**Crystals that contain erbium, net spin moment per atom outside the frozen 4f shells, volume per atom and formation energy**

The numbers in this table are calculated, not measured: net spin moment per atom outside the frozen 4f shells, volume per atom and formation energy for 10 crystals that contain erbium, from PBE+U runs in VASP. For the mean atomic mass, the formula is all we need, so it isn't a result of the calculations.

```
crystal       structure  mean atomic mass (u)  net moment per atom, without frozen 4f (μB)  volume per atom (Å³)  formation energy (eV/atom)
EuEr4Fe2B7         Cmmm                 72.03                                          0.5                 15.46                      -0.011
EuEr4Zn15          R-3m                 90.08                                          0.4                 19.37                      -0.209
Gd4ErRe2C7         Cmmm                 89.48                                          2.0                 14.57                      -0.290
GdEr2Y3Al18         R3m                 51.84                                          0.3                 19.47                      -0.428
EuEr4Rh6Sn18      F-43m                123.28                                          0.2                 23.70                      -0.546
Eu2ErRh2Ge2        Pbcm                117.47                                          2.0                 22.50                      -0.733
ErMn3Ni4O12        Im-3                 37.94                                          0.8                  9.96                      -1.719
LiEuErSe3          C2/m                 93.85                                          1.2                 25.24                      -2.033
SrErFe4O7            C2                 45.40                                          0.0                 13.80                      -2.229
BaErMn2O5        P4/nmm                 54.94                                          0.0                 13.43                      -2.827
```

LiEuErSe3 comes out with the largest volume per atom, 25.24 Å³. The smallest volume per atom belongs to ErMn3Ni4O12, at 9.96 Å³. Roughly speaking, volume per atom follows mean atomic mass: a higher mean atomic mass mostly goes with a larger volume per atom. Gd4ErRe2C7 and GdEr2Y3Al18 don't fit this. The mean atomic mass of Gd4ErRe2C7 is higher (89.48 u vs. 51.84 u), but its volume per atom of 14.57 Å³ is smaller than the 19.47 Å³ of GdEr2Y3Al18. The 3 crystals that contain oxygen have a mean volume per atom of 12.40 Å³. For the others the mean is 20.04 Å³.